The table below lists the maximum zone-centre phonon frequency without LO shift and elastic constant C44 of 12 crystals that contain magnesium, all calculated with SevenNet-0 in SevenNet.

```
crystal,structure,"max. phonon at Γ, no LO shift (cm⁻¹)",C44 (GPa)
MgZn2CuO4,P-42m,487.8,49.53
MgZnGa4N4F4,F-43m,609.6,42.31
Mg2SiGeO6,R3,725.5,75.53
MgZr3,Pm-3n,220.6,9.65
MgMn2Co,F-43m,263.0,13.61
MgAl2N2F2,F-43m,720.2,34.49
Mg2HgTe2Se,P3m1,253.3,11.28
Mg2Cu2CO,R3m,578.7,23.07
Mg6CdO7,I4/mmm,585.6,82.56
Li2Mg2PN,R3m,498.4,59.18
Mg2Hg3SeS4,R3m,317.1,11.87
Mg2CdCu,Heusler,207.9,25.51
```

Of all the crystals in the table, Mg2SiGeO6 has the highest maximum zone-centre phonon frequency without LO shift (725.5 cm⁻¹) and Mg2CdCu the lowest (207.9 cm⁻¹). When we compare the maximum zone-centre phonon frequency without LO shift with the elastic constant C44, we see that a higher maximum zone-centre phonon frequency without LO shift usually comes with a higher elastic constant C44. MgAl2N2F2 and Li2Mg2PN depart from this pattern. The maximum zone-centre phonon frequency without LO shift is higher for MgAl2N2F2 (720.2 cm⁻¹) than for Li2Mg2PN (498.4 cm⁻¹), yet the elastic constant C44 of MgAl2N2F2, at 34.49 GPa, is lower than the 59.18 GPa found for Li2Mg2PN. The same thing happens with Mg2Hg3SeS4 and Mg2CdCu. Even though Mg2Hg3SeS4 has the higher maximum zone-centre phonon frequency without LO shift, at 317.1 cm⁻¹ versus 207.9 cm⁻¹, its elastic constant C44 is lower: 11.87 GPa for Mg2Hg3SeS4 and 25.51 GPa for Mg2CdCu.